Data set: minimum optical phonon frequency and density of crystals of three elements

What follows is a table of minimum optical phonon frequency and density for 12 crystals of three elements, computed with SevenNet at the SevenNet-l3i5 level.

```
crystal	structure	min. optical phonon at Γ (cm⁻¹)	density (g/cm³)
HfTiMo2	P2/m	87.99	9.998
Si3Pb3N8	R3	62.30	7.336
InCoO3	cubic perovskite	-168.73	7.213
VAlCo2	Heusler	-68.02	6.819
GeSn2C	Cm	48.18	6.036
ZnPbTe2	P3m1	17.47	5.914
Ge3Sn3As8	R3	21.67	5.232
Ti4AlN5	R-3m	116.71	5.056
BaAl2Ga2	C2/m	42.91	4.688
Mg6ZnO7	C2/m	128.59	3.944
CaMg2Sb2	P-3m1	64.82	3.807
TiSiO4	C2	-27.37	2.025
```

No clear trend connects the density with the minimum optical phonon frequency here. The density ranges from 2.025 g/cm³ for TiSiO4 up to 9.998 g/cm³ for HfTiMo2. Si3Pb3N8 and InCoO3 have nearly the same density, 7.336 g/cm³ and 7.213 g/cm³, but clearly different minimum optical phonon frequencies, 62.30 cm⁻¹ and -168.73 cm⁻¹. The phonon frequencies are tabulated with imaginary values written as negative numbers, and a structure with such a value is not stable in this form.